The values of density and volume per atom shown here for 10 crystals of space group I-42d were obtained from calculations with r2SCAN, run in VASP. The mean atomic mass depends only on the formula of a crystal and is therefore not part of the calculated results.

```
crystal,mean atomic mass (u),density (g/cm³),volume per atom (Å³)
CdSb2C,92,6.42,23.8
AgInTe2,119,5.83,34.0
InBAs2,69,5.76,19.9
GaCuSe2,73,5.54,21.8
CdGeAs2,84,5.50,25.3
GaBAs2,58,5.39,17.8
ZnGaAs2,71,5.27,22.4
ZnSnP2,62,4.53,22.6
CdSiP2,51,3.96,21.2
SiS2,31,2.29,22.3
```

- In volume per atom, the table spans from GaBAs2, at 17.8 Å³, up to AgInTe2, at 34.0 Å³.
- On the whole, volume per atom and mean atomic mass rise together in this table: where the volume per atom is larger, the mean atomic mass is mostly higher too.
- The comparison of ZnSnP2 with GaCuSe2 runs against the tendency: the volume per atom of ZnSnP2 is larger (22.6 Å³ against 21.8 Å³), whereas its mean atomic mass is lower (62 u against 73 u).
- ZnGaAs2 and SiS2 have nearly the same volume per atom (22.4 Å³ and 22.3 Å³), yet their mean atomic masses differ clearly: 71 u and 31 u.